**Table of mean nearest-neighbour distance, energy above the bulk and layer spacing for sheets that contain zirconium**

This entry collects 17 sheets that contain zirconium. For each one I list the mean nearest-neighbour distance, energy above the bulk and layer spacing, calculated in VASP 6.6.1 at the PBE+D3(BJ) level.

| crystal | form | mean nearest-neighbour distance (Å) | energy above the bulk (J/m²) | layer spacing (Å) |
|---|---|---|---|---|
| ZrMo3Te5Se3 | 2 layers | 2.650 | 0.6 | 13.1720 |
| Zr2BrN2Cl | 2 layers | 2.364 | 0.3 | 9.4728 |
| ZrBr | 2 layers | 2.765 | 0.4 | 9.3459 |
| ZrNCl | 3 layers | 2.336 | 0.3 | 9.1846 |
| ZrCl | 2 layers | 2.628 | 0.3 | 8.8725 |
| ZrTiN2Cl2 | 3 layers | 2.210 | 0.3 | 7.9408 |
| ZrTi3N4Cl4 | 2 layers | 2.164 | 0.3 | 7.8554 |
| Zr2HfTiS8 | 2 layers | 2.425 | 0.4 | 7.5015 |
| ZrTiTe4 | 2 layers | 2.796 | 0.6 | 6.5151 |
| ZrTiTe2Se2 | 2 layers | 2.653 | 0.5 | 6.3050 |
| ZrHfTeSe3 | 3 layers | 2.702 | 0.5 | 6.2813 |
| ZrAsBr | 3 layers | 2.689 | 0.5 | 6.2419 |
| ZrHf2TeSe5 | 2 layers | 2.684 | 0.5 | 6.2264 |
| ZrHfTeS3 | 2 layers | 2.589 | 0.4 | 6.1687 |
| ZrHf2Se6 | 2 layers | 2.668 | 0.4 | 6.0812 |
| ZrSn2S6 | 2 layers | 2.567 | 0.3 | 5.8364 |
| ZrHfS4 | 4 layers | 2.540 | 0.4 | 5.7421 |

As a rough rule, a higher energy above the bulk comes with a larger mean nearest-neighbour distance in these crystals. One exception is ZrMo3Te5Se3: its energy above the bulk is higher than that of ZrBr (0.6 J/m² against 0.4 J/m²), yet its mean nearest-neighbour distance is smaller (2.650 Å against 2.765 Å).